**Films with (11-20) faces and their calculated surface energy and minimum direct gap**

Listed below are the surface energy and minimum direct gap of 10 films with (11-20) faces. The numbers come from calculations with PBEsol as the method and Quantum ESPRESSO 7.5 as the code.

```
crystal            crystal structure    film  surface energy (J/m²)  minimum direct gap (eV)
Zn4CdS5(11-20)                   R3m   3.8 Å                    0.4                     2.72
Zn2SeS(11-20)                    R3m   3.9 Å                    0.4                     2.64
MgZnTe2(11-20)                   R3m   4.4 Å                    0.3                     2.62
Al2AsP(11-20)                    R3m   3.9 Å                    0.7                     2.17
AlInP2(11-20)                    R3m   8.0 Å                    0.8                     1.69
AlAs(11-20)                 wurtzite  14.0 Å                    0.7                     1.63
AlGa2SbP2(11-20)                P3m1   8.0 Å                    0.6                     1.17
CaCuP(11-20)                P6_3/mmc   8.0 Å                    1.2                     0.77
CdHg4Te4Se(11-20)                R3m   9.1 Å                    0.2                     0.69
In2PN(11-20)                    P3m1   5.7 Å                    0.7                     0.69
```

For this set of crystals, knowing the surface energy says little about the minimum direct gap. Splitting the table into the 5 crystals that contain phosphorus and the rest gives mean surface energy values of 0.8 J/m² and 0.4 J/m². The surface energy spans from 0.2 J/m² for CdHg4Te4Se(11-20) to 1.2 J/m² for CaCuP(11-20).